Results for point defects in crystals that contain silver: distance to the site's neighbours, maximum gap near the Fermi level and change in volume per atom

Listed here are distance to the site's neighbours, maximum gap near the Fermi level and change in volume per atom for 14 point defects in crystals that contain silver. The values were obtained from calculations with r2SCAN in the unnamed code.

| crystal | crystal structure | defect | mean distance to neighbours (Å) | max. gap near the Fermi level (eV) | change in volume (%) |
|---|---|---|---|---|---|
| GaInCuAgSe4 | I-4 | Cd-doped, cell of 32 atoms | 2.654 | 0.21 | 3.25 |
| InAgSe2 | I-42d | Mg-doped, cell of 32 atoms | 2.613 | 0.43 | 0.84 |
| ZnAg2SiTe4 | I-4 | Bi-doped, cell of 40 atoms | 2.950 | 0.79 | 2.39 |
| Ag2O3 | Fdd2 | 12.5% In | 2.154 | 0.42 | 0.69 |
| Ag3AsS4 | Pmn2_1 | 12.5% Bi | 2.494 | 0.40 | 1.24 |
| AlAgS2 | P3m1 | 2.78% Te | 2.620 | 1.93 | 1.37 |
| AgSbO3 | Fd-3m | P-doped, cell of 40 atoms | 1.731 | 0.69 | −4.18 |
| AgBC4N4 | P-43m | As-doped, cell of 40 atoms | 1.646 | 3.78 | 3.02 |
| ZnAg2SiO4 | Pc | Cd-doped, cell of 32 atoms | 2.159 | 0.87 | 2.10 |
| Al2CuAgTe4 | I-42m | Zn-doped, cell of 32 atoms | 2.652 | 1.05 | −0.29 |
| Y2AgAuO4 | P-6m2 | Sn-doped, cell of 32 atoms | 2.165 | 1.25 | −0.85 |
| GaAgTe2 | I-42d | 25% As | 2.480 | 0.61 | −6.38 |
| GaInCuAgTe4 | I-4 | 12.5% Hg | 2.806 | 0.49 | 0.50 |
| Mg2InAgTe4 | I-42m | Ga-doped, cell of 32 atoms | 2.652 | 1.65 | −1.27 |

The maximum gap near the Fermi level and the distance to the site's neighbours do not appear to be related in any clear way here.